The mean nearest-neighbour distance, density of states near the Fermi level and surface energy of 11 films that contain germanium are tabulated below. I obtained them from calculations with r2SCAN, carried out in the unnamed plane-wave code.

```
crystal          crystal structure    film  mean nearest-neighbour distance (Å)  DOS within 0.2 eV of the Fermi level (states/eV per atom)  surface energy (J/m²)
YGe3(001)                     Cmcm   5.8 Å                                 2.60                                                       0.56                    1.1
ScAgGe(10-10)                P-62m  15.7 Å                                 2.69                                                       0.33                    1.5
WSiGe(100)                    I4mm   6.5 Å                                 2.58                                                       0.70                    2.5
VGe2(11-20)                 P6_222   4.0 Å                                 2.47                                                       0.64                    1.2
MoSiGe(110)                   I4mm   9.2 Å                                 2.55                                                       0.48                    2.0
BaAg2Ge2(100)               I4/mmm   9.1 Å                                 2.73                                                       0.42                    0.8
PdPtGe2(100)                Pmn2_1   5.5 Å                                 2.46                                                       0.49                    1.3
Si2GeSnC2(100)                Imm2   9.3 Å                                 2.01                                                       0.26                    1.6
ScZrGa2Ge2(010)               Amm2   9.7 Å                                 2.74                                                       0.42                    1.3
HfCo4Ge6(001)                I-42m   4.3 Å                                 2.38                                                       0.57                    1.6
TiGe2(100)                    Fddd   6.2 Å                                 2.54                                                       0.76                    1.6
```

TiGe2(100) has the highest density of states near the Fermi level in the table, at 0.76 states/eV per atom, and Si2GeSnC2(100) the lowest density of states near the Fermi level, at 0.26 states/eV per atom. Density of states near the Fermi level and surface energy do not appear to be related in any obvious way here.